For 11 point defects in crystals that contain oxygen, maximum gap near the Fermi level and maximum atomic spin moment were calculated with AM05, using SIESTA. The results are collected below. All structures were taken from an earlier relaxation with PBEsol.

| crystal | crystal structure | defect | max. gap near the Fermi level (eV) | max. spin moment of an atom (μB) |
|---|---|---|---|---|
| HfO2 | P4_2/nmc | La-doped, cell of 24 atoms | 4.529 | 0.094 |
| Mg3ZnO4 | R-3m | Zn vacancy, cell of 31 atoms | 3.653 | 0.232 |
| SrO | rock salt | K-doped, cell of 32 atoms | 3.371 | 0.105 |
| YNbSi2O8 | I-4 | F-doped, cell of 24 atoms | 2.669 | 0.523 |
| AlGa2InO6 | R3 | Ga vacancy (site 1 of 2), cell of 39 atoms | 2.616 | 0.414 |
| SrTiO3 | cubic perovskite | Ti vacancy, cell of 34 atoms | 2.327 | 0.335 |
| MgZnO2 | P3m1 | Zn vacancy, cell of 35 atoms | 2.129 | 0.284 |
| ScGa2InO6 | P-3m1 | Cd-doped, cell of 30 atoms | 1.886 | 0.228 |
| GeSn3O8 | Cmmm | Sn vacancy (site 1 of 2), cell of 23 atoms | 0.952 | 0.705 |
| GeSnO4 | Cmmm | Sn vacancy, cell of 23 atoms | 0.809 | 0.770 |
| TiNiO3 | R-3 | In-doped, cell of 40 atoms | 0.363 | 1.462 |

No crystal in the table exceeds the maximum gap near the Fermi level of La-doped HfO2, 4.529 eV, and none falls below that of In-doped TiNiO3, 0.363 eV. Most crystals with a larger maximum atomic spin moment have a smaller maximum gap near the Fermi level, with some exceptions. Compare F-doped YNbSi2O8 and Cd-doped ScGa2InO6. With 0.523 μB, the maximum atomic spin moment of F-doped YNbSi2O8 is larger than the 0.228 μB of Cd-doped ScGa2InO6, yet its maximum gap near the Fermi level, 2.669 eV, is larger than 1.886 eV.